Calculation of maximum shift of a host atom, outward shift of the neighbours and defect formation energy for point defects in crystals that contain sulfur

This table contains 11 point defects in crystals that contain sulfur. Their maximum shift of a host atom, outward shift of the neighbours and defect formation energy were computed in the unnamed code with r2SCAN+rVV10.

```
crystal,crystal structure,defect,max. shift of a host atom (Å),mean outward shift of neighbours (Å),defect formation energy (eV)
TiMoSe2S2,P3m1,"S-on-Se antisite (next to 3 Ti), cell of 24 atoms",0.0,-0.03,-0.45
Mo2TeS3,P3m1,"S vacancy (site 1 of 3), cell of 23 atoms",0.0,-0.03,3.50
In4TeSeS2,P3m1,"In-on-S antisite (site 1 of 2), cell of 32 atoms",0.1,0.04,3.10
Mo2SBr2,Cmcm,"Br-on-S antisite (6-fold site), cell of 30 atoms",0.1,0.09,3.04
TaWSe2S2,P3m1,"Ta vacancy, cell of 23 atoms",0.2,0.04,4.57
PbSnS2,Amm2,"Sn-on-S antisite (1-fold site), cell of 24 atoms",0.2,-0.22,3.68
CdHgS2,R3m,"Cd vacancy, cell of 27 atoms",0.2,-0.18,4.13
PbS,rock salt,"S-on-Pb antisite, cell of 32 atoms",0.3,0.03,1.60
CdPbSeS,R3m,"Se-on-Pb antisite, cell of 28 atoms",0.3,0.17,2.02
MoSnSe2S2,P3m1,"S-on-Mo antisite (site 1 of 2), cell of 36 atoms",0.3,0.20,4.63
TiSnS4,P-3m1,"S vacancy (next to 3 Sn), cell of 23 atoms",1.2,-0.10,1.99
```

In this set, the defect formation energy and the outward shift of the neighbours appear to be unrelated. Of all entries, the S-on-Mo antisite in MoSnSe2S2 has the highest defect formation energy, at 4.63 eV, while the S-on-Se antisite in TiMoSe2S2 has the lowest, at −0.45 eV. The defect formation energy is nearly the same for the Se-on-Pb antisite in CdPbSeS (2.02 eV) and the S vacancy in TiSnS4 (1.99 eV), but the outward shift of the neighbours differs clearly: 0.17 Å against −0.10 Å.